Calculation results for crystals that contain gallium, minimum direct gaps

VASP was used with r2SCAN to calculate the minimum direct gaps of 18 crystals that contain gallium. The table gives the results. Relaxation of the structures was done first, with PBEsol. The mean atomic mass is not a calculated result. It follows from the formula.

```json
[
  {"crystal": "AlGaIn2Sb2As2", "structure": "Pmm2", "minimum direct gap (eV)": 0.2, "mean atomic mass (u)": 89.96},
  {"crystal": "GaIn5As5P", "structure": "Cm", "minimum direct gap (eV)": 0.3, "mean atomic mass (u)": 87.45},
  {"crystal": "GaIn2As3", "structure": "Cc", "minimum direct gap (eV)": 0.3, "mean atomic mass (u)": 87.35},
  {"crystal": "Ga3PN2", "structure": "I-4m2", "minimum direct gap (eV)": 0.3, "mean atomic mass (u)": 44.69},
  {"crystal": "Ga2InAs3", "structure": "I-4m2", "minimum direct gap (eV)": 0.5, "mean atomic mass (u)": 79.84},
  {"crystal": "GaInHgSe4", "structure": "Aem2", "minimum direct gap (eV)": 0.7, "mean atomic mass (u)": 100.15},
  {"crystal": "AlGa2InAs4", "structure": "I-42m", "minimum direct gap (eV)": 1.0, "mean atomic mass (u)": 72.62},
  {"crystal": "Ga2In3AsP4", "structure": "Imm2", "minimum direct gap (eV)": 1.0, "mean atomic mass (u)": 68.27},
  {"crystal": "Al3Ga2InAs6", "structure": "Cm", "minimum direct gap (eV)": 1.1, "mean atomic mass (u)": 65.40},
  {"crystal": "Ga3As2P", "structure": "I-4m2", "minimum direct gap (eV)": 1.4, "mean atomic mass (u)": 65.00},
  {"crystal": "Ga5In2P7", "structure": "R3m", "minimum direct gap (eV)": 1.4, "mean atomic mass (u)": 56.79},
  {"crystal": "Ga2InP3", "structure": "C222_1", "minimum direct gap (eV)": 1.8, "mean atomic mass (u)": 57.86},
  {"crystal": "Ga2HgPb2O6", "structure": "R-3m", "minimum direct gap (eV)": 1.9, "mean atomic mass (u)": 77.31},
  {"crystal": "Sc2GaInN4", "structure": "P2/m", "minimum direct gap (eV)": 2.3, "mean atomic mass (u)": 41.31},
  {"crystal": "Al4GaP5", "structure": "R3m", "minimum direct gap (eV)": 2.6, "mean atomic mass (u)": 33.25},
  {"crystal": "La2ScGaO6", "structure": "Fm-3m", "minimum direct gap (eV)": 3.7, "mean atomic mass (u)": 48.85},
  {"crystal": "Al2GaBN4", "structure": "P3m1", "minimum direct gap (eV)": 4.0, "mean atomic mass (u)": 23.82},
  {"crystal": "Y2AlGaO6", "structure": "R3", "minimum direct gap (eV)": 5.3, "mean atomic mass (u)": 37.05}
]
```

Crystals with a larger minimum direct gap mostly have a lower mean atomic mass. Ga2HgPb2O6 is an exception. Its minimum direct gap is larger than that of Ga3PN2, 1.9 eV against 0.3 eV. Yet its mean atomic mass is higher, 77.31 u against 44.69 u. The minimum direct gap ranges from 0.2 eV for AlGaIn2Sb2As2 to 5.3 eV for Y2AlGaO6.